For 7 films with (10-10) faces, we calculated the work function and density of states near the Fermi level with RPBE, using SIESTA. The results are collected in the table below. The geometries used here come from an earlier relaxation with PBEsol.

| crystal | crystal structure | film | work function (eV) | DOS within 0.2 eV of the Fermi level (states/eV per atom) |
|---|---|---|---|---|
| Ta6Nb3P2N7(10-10) | – | 14 Å, P at the surface | 4.786 | 0.34 |
| Ta2NbN3(10-10) | – | 14 Å, N at the surface | 4.258 | 0.39 |
| CoCuSn2(10-10) | P-3m1 | 6.9 Å | 3.915 | 0.67 |
| HfTiN2(10-10) | P-3m1 | 10.5 Å | 3.540 | 0.42 |
| NaLi6Sc(10-10) | R-3m | 5.8 Å | 2.055 | 0.86 |
| Li5Mg(10-10) | P-62m | 9.1 Å | 2.366 | 0.53 |
| Ta6Nb3C2N7(10-10) | – | 14 Å, C at the surface | 4.275 | 0.31 |

Ta6Nb3P2N7(10-10) has the largest work function in the table, 4.786 eV, and NaLi6Sc(10-10) the smallest, 2.055 eV. In most cases, the crystal with the higher density of states near the Fermi level has the smaller work function. Compare Ta6Nb3P2N7(10-10) and Ta6Nb3C2N7(10-10): Ta6Nb3P2N7(10-10) has a higher density of states near the Fermi level, 0.34 states/eV per atom against 0.31 states/eV per atom, and still its work function of 4.786 eV is larger than the 4.275 eV of Ta6Nb3C2N7(10-10).